For 12 crystals of space group Amm2, the mean nearest-neighbour distance, density of states near the Fermi level and density were calculated with PBEsol in VASP. The results follow.

```
crystal     mean nearest-neighbour distance (Å)  DOS within 0.2 eV of the Fermi level (states/eV per atom)  density (g/cm³)
Si3Ge2SnC2                                 2.07                                                       0.22              4.7
Co3Ni3W2                                   2.48                                                       0.79             13.2
ZrTiSi4                                    2.53                                                       0.23              4.6
TiNbCu4                                    2.56                                                       0.64              8.3
Al3NiPtMo                                  2.60                                                       0.69              8.7
LuYInNi2                                   2.60                                                       0.55              8.6
IrRu4W                                     2.66                                                       0.82             15.6
Ru2W3Mo                                    2.69                                                       0.82             15.7
InCuSn                                     2.82                                                       0.34              8.1
La2Hg3Pt3                                  2.88                                                       0.53             13.7
AgAu2Sn                                    2.89                                                       0.29             14.0
Ag3Sn4                                     2.95                                                       0.37              8.5
```

Crystals that contain tungsten, 3 in number, show a mean density of states near the Fermi level of 0.81 states/eV per atom, while the others show 0.43 states/eV per atom. Where the density of states near the Fermi level is higher, the density is mostly higher too. TiNbCu4 and AgAu2Sn depart from this. TiNbCu4 has the higher density of states near the Fermi level (0.64 states/eV per atom against 0.29 states/eV per atom), yet its density is lower (8.3 g/cm³ against 14.0 g/cm³).